### Calculated minimum direct gap, ionisation energy and electron affinity of films that contain phosphorus

The table below lists the minimum direct gap, ionisation energy and electron affinity of 9 films that contain phosphorus, all calculated with HSE06@PBE in GPAW. The crystal structures had been relaxed with PBEsol before these calculations.

| crystal | crystal structure | film | minimum direct gap (eV) | ionisation energy (eV) | electron affinity (eV) |
|---|---|---|---|---|---|
| Al2SbP(11-20) | P3m1 | 8.2 Å | 1.8 | 5.41 | 3.585 |
| Mg3P2(11-20) | P-3m1 | 10.3 Å | 1.5 | 4.77 | 3.263 |
| AlInAsP(11-20) | R3m | 8.2 Å | 2.2 | 5.73 | 3.800 |
| AlGa2In3P6(100) | C2 | 18.0 Å | 1.9 | 5.75 | 3.888 |
| BaSrPI(11-20) | R3m | 9.2 Å | 2.0 | 3.69 | 1.737 |
| AlGa5P6(010) | Cm | 5.8 Å | 1.1 | 5.93 | 4.908 |
| BaCdPF(100) | P4/nmm | 8.6 Å | 1.8 | 4.11 | 2.295 |
| GaP(11-20) | wurtzite | 5.7 Å | 2.2 | 6.11 | 4.354 |
| InP(110) | zinc blende | 10.4 Å | 1.8 | 5.57 | 3.935 |

Of all the entries, GaP(11-20) reaches the highest ionisation energy (6.11 eV), while BaSrPI(11-20) has the lowest ionisation energy (3.69 eV). The electron affinity and the ionisation energy largely go together in this set: a larger electron affinity usually comes with a higher ionisation energy. Compare AlGa5P6(010) and GaP(11-20). AlGa5P6(010) has the larger electron affinity, 4.908 eV against 4.354 eV, yet the ionisation energy of AlGa5P6(010), at 5.93 eV, is lower than the 6.11 eV of GaP(11-20). The mean ionisation energy is 5.93 eV among the 3 entries that contain gallium and 4.88 eV among those that do not.